Calculated elastic constant C44, elastic constant C33, elastic constant C13 and Poisson's ratio of crystals of three elements

Each row is one of 16 crystals of three elements, and the columns give its elastic constant C44, elastic constant C33, elastic constant C13 and Poisson's ratio as calculated with PBEsol using ABINIT 10.8.3.

| crystal | structure | C44 (GPa) | C33 (GPa) | C13 (GPa) | Poisson's ratio |
|---|---|---|---|---|---|
| HfTa2C3 | I4/mmm | 189 | 707 | 119 | 0.21 |
| TiSiC2 | R3m | 23 | 371 | 102 | 0.35 |
| B2PN | P3m1 | 168 | 665 | 61 | 0.16 |
| Ta2PbO6 | P-31m | 38 | 100 | 59 | 0.31 |
| Ga2InP3 | I-4m2 | 55 | 120 | 58 | 0.26 |
| Nb2PbO6 | P-31m | 38 | 98 | 58 | 0.32 |
| MgHgS2 | P-4m2 | 25 | 66 | 52 | 0.37 |
| Al4SbAs3 | I-42m | 47 | 99 | 51 | 0.27 |
| GaBP2 | R3m | 73 | 281 | 50 | 0.21 |
| MgHgSe2 | P-4m2 | 21 | 56 | 43 | 0.37 |
| MgZnSe2 | R-3m | 32 | 132 | 43 | 0.30 |
| Ga2SbAs | P-4m2 | 44 | 92 | 42 | 0.25 |
| Al6SbP5 | P3m1 | 32 | 161 | 41 | 0.28 |
| Ga6SbP5 | P3m1 | 36 | 163 | 38 | 0.26 |
| ZnAl2Se4 | I-4 | 36 | 64 | 32 | 0.24 |
| LiHO | R3m | 18 | 106 | 18 | 0.29 |

The 3 crystals that contain magnesium have a mean Poisson's ratio of 0.35, the others one of 0.26. Where the Poisson's ratio is higher, the elastic constant C44 is usually lower. Not every pair follows this. For Nb2PbO6 and Al6SbP5 the Poisson's ratio is 0.32 and 0.28, and the elastic constant C44 is 38 GPa and 32 GPa, so Nb2PbO6 has the higher Poisson's ratio but the higher elastic constant C44. Take one more pair, Al4SbAs3 and ZnAl2Se4. The Poisson's ratio is 0.27 for Al4SbAs3 and 0.24 for ZnAl2Se4, so Al4SbAs3 has the higher Poisson's ratio. Still, the elastic constant C44 of Al4SbAs3 (47 GPa) is higher than that of ZnAl2Se4 (36 GPa).